Point defects in crystals that contain lutetium: maximum shift of a host atom, defect formation energy and outward shift of the neighbours

The table lists maximum shift of a host atom, defect formation energy and outward shift of the neighbours for 10 point defects in crystals that contain lutetium, calculated with PET-MAD-S 1.6 in UPET.

| crystal | crystal structure | defect | max. shift of a host atom (Å) | defect formation energy (eV) | mean outward shift of neighbours (Å) |
|---|---|---|---|---|---|
| Lu2YN3 | Immm | Y-on-Lu antisite, cell of 30 atoms | 0.03 | 0.3 | 0.0 |
| LuMgGa3In3 | P-4m2 | Mg vacancy, cell of 31 atoms | 0.21 | 0.4 | -0.1 |
| LaLu2Ga4In5 | Pmm2 | La-on-In antisite (site 5 of 5), cell of 24 atoms | 0.82 | 0.6 | 0.1 |
| LuH2 | I4/mmm | H vacancy, −2% biaxial strain in the (001) plane, cell of 23 atoms | 0.02 | 1.1 | 0.0 |
| LuMg | CsCl type | Lu vacancy, cell of 31 atoms | 0.22 | 1.4 | -0.2 |
| LuInAu2 | Heusler | In vacancy, cell of 31 atoms | 0.25 | 1.5 | -0.3 |
| LuCu5 | F-43m | Lu vacancy, cell of 23 atoms | 0.05 | 2.3 | 0.0 |
| LuNi2B2C | I4/mmm | B vacancy, cell of 29 atoms | 0.15 | 2.3 | -0.1 |
| LuRu2Si2 | I4/mmm | Ru-on-Lu antisite, cell of 25 atoms | 0.08 | 3.9 | 0.0 |
| LuPtBi | half-Heusler | Bi-on-Pt antisite, cell of 24 atoms | 0.23 | 5.0 | 0.2 |

For the outward shift of the neighbours, the two ends of the table are the In vacancy in LuInAu2 at -0.3 Å and the Bi-on-Pt antisite in LuPtBi at 0.2 Å. Knowing the defect formation energy of a crystal in this table tells little about its outward shift of the neighbours.